**Band gaps of crystals of space group Pm**

For this exercise I calculated the band gaps of 10 crystals of space group Pm with r2SCAN+D3(BJ), running VASP, and collected the results in the table below. The crystal structures come from an earlier relaxation with PBEsol. Unlike the other columns, the mean atomic mass needs no calculation beyond the formula.

```
crystal,mean atomic mass (u),band gap (eV)
Cd3HgSe4,106.71,0.62
Ga4As3P,66.83,1.16
In4SbAs2P,95.23,0.00
Li4Cd2SiGeO8,30.08,3.28
Al2GaInS6,43.09,1.91
Al4Ga3In3Sb10,93.96,0.64
Al2GaInSe5S,66.54,1.13
Al2GaInSeS5,47.78,1.29
Zn3HgSe4,89.08,1.00
AlGaIn2Sb4,101.67,0.53
```

On the whole, mean atomic mass falls as band gap rises in this table, though not in every case. Not every pair fits. The mean atomic mass of Cd3HgSe4 is higher than that of In4SbAs2P (106.71 u against 95.23 u), although the band gap of Cd3HgSe4 is larger (0.62 eV against 0.00 eV). A mean band gap of 0.39 eV holds for the 3 crystals that contain antimony, and one of 1.48 eV for all others. No crystal in the table has a band gap above that of Li4Cd2SiGeO8 (3.28 eV) or below that of In4SbAs2P (0.00 eV).

Calculations of this kind do not tell us whether all of these crystals can be made, and some of them exist only on paper.